Summary of change in volume per atom and distance to the site's neighbours across point defects in crystals that contain zirconium

I've put the change in volume per atom and distance to the site's neighbours of 8 point defects in crystals that contain zirconium into the table below. The figures come from PBE calculations run in SIESTA 5.4.2.

| crystal | crystal structure | defect | change in volume (%) | mean distance to neighbours (Å) |
|---|---|---|---|---|
| ZrZn2 | cubic Laves | Ti-doped, cell of 24 atoms | -1.24 | 3.0515 |
| ZrAl3 | I4/mmm | 16.7% Hg | 4.84 | 2.9676 |
| ZrOs | CsCl type | 25% Co | -1.17 | 2.8335 |
| LaZr3Si4 | Pm | 8.33% Nb, −0.75% biaxial strain in the (001) plane | -0.65 | 2.7722 |
| Zr3HfS8 | Pm | Ta-doped, cell of 24 atoms | -1.72 | 2.5582 |
| Zr2AlN | P6_3/mmc | 6.25% Hf | -0.34 | 2.2368 |
| ZrO2 | Ccce | 6.25% F, +1.5% biaxial strain in the (110) plane | 0.58 | 2.1739 |
| ZrTiO4 | I-4m2 | Si-doped, cell of 30 atoms | -2.17 | 1.8474 |

The distance to the site's neighbours and the change in volume per atom seem to vary quite independently of each other in these crystals.